**A table of films that contain cadmium with their mean nearest-neighbour distance and electron affinity**

This table holds calculated mean nearest-neighbour distance and electron affinity for 9 films that contain cadmium. The method was r2SCAN+rVV10, run in the unnamed plane-wave code.

```json
[
  {"crystal": "Ba4CdHgSn2(10-10)", "crystal structure": "R-3m", "film": "3.5 Å", "mean nearest-neighbour distance (Å)": 3.358, "electron affinity (eV)": 2.3},
  {"crystal": "CdPbTe2(11-20)", "crystal structure": "R-3m", "film": "4.5 Å", "mean nearest-neighbour distance (Å)": 2.850, "electron affinity (eV)": 3.9},
  {"crystal": "CdPbSeS(11-20)", "crystal structure": "R3m", "film": "4.2 Å", "mean nearest-neighbour distance (Å)": 2.575, "electron affinity (eV)": 3.3},
  {"crystal": "CdS(10-10)", "crystal structure": "wurtzite", "film": "10.7 Å", "mean nearest-neighbour distance (Å)": 2.479, "electron affinity (eV)": 4.4},
  {"crystal": "MgCdS2(11-20)", "crystal structure": "P3m1", "film": "6.1 Å", "mean nearest-neighbour distance (Å)": 2.418, "electron affinity (eV)": 3.4},
  {"crystal": "BeCdTeSe(11-20)", "crystal structure": "P3m1", "film": "12.5 Å", "mean nearest-neighbour distance (Å)": 2.356, "electron affinity (eV)": 3.7},
  {"crystal": "BeCdSn2P4(100)", "crystal structure": "I-4", "film": "14.2 Å", "mean nearest-neighbour distance (Å)": 2.313, "electron affinity (eV)": 4.7},
  {"crystal": "CdO(001)", "crystal structure": "P4_2/mnm", "film": "5.4 Å", "mean nearest-neighbour distance (Å)": 2.135, "electron affinity (eV)": 4.9},
  {"crystal": "CdSO4(100)", "crystal structure": "Pmn2_1", "film": "13.0 Å", "mean nearest-neighbour distance (Å)": 1.601, "electron affinity (eV)": 4.3}
]
```

Crystals with a larger electron affinity tend to have a smaller mean nearest-neighbour distance. The rule is not strict. CdPbTe2(11-20) and MgCdS2(11-20) break the pattern. With 3.9 eV against 3.4 eV, CdPbTe2(11-20) has the larger electron affinity. Its mean nearest-neighbour distance of 2.850 Å is larger than the 2.418 Å of MgCdS2(11-20).